This table covers 6 films with (111) faces that contain nickel and gives net spin moment per atom and density of states near the Fermi level for each. The values come from LDA (VWN) calculations run in FLEUR MaX-R8.1. Before these calculations, each structure was relaxed with PBE.

```
crystal,crystal structure,film,net moment per atom (μB),DOS within 0.2 eV of the Fermi level (states/eV per atom)
Fe5Ni9Pd6(111),–,"10 Å, Pd at the surface",1.091,0.85
Fe5Ni9Pt6(111),–,"10 Å, Pt at the surface",1.100,0.86
FeNi3(111),–,"10 Å, Ni at the surface",1.201,0.93
Fe5Co6Ni9(111),–,"10 Å, Co at the surface",1.494,1.04
Co5Ni2(111),–,"14 Å, Ni at the surface",1.358,1.29
Ni(111),fcc,6.1 Å,0.648,2.04
```

At the top for net spin moment per atom stands Fe5Co6Ni9(111), with 1.494 μB. At the bottom stands Ni(111), with 0.648 μB. Density of states near the Fermi level and net spin moment per atom show no clear relation in this table.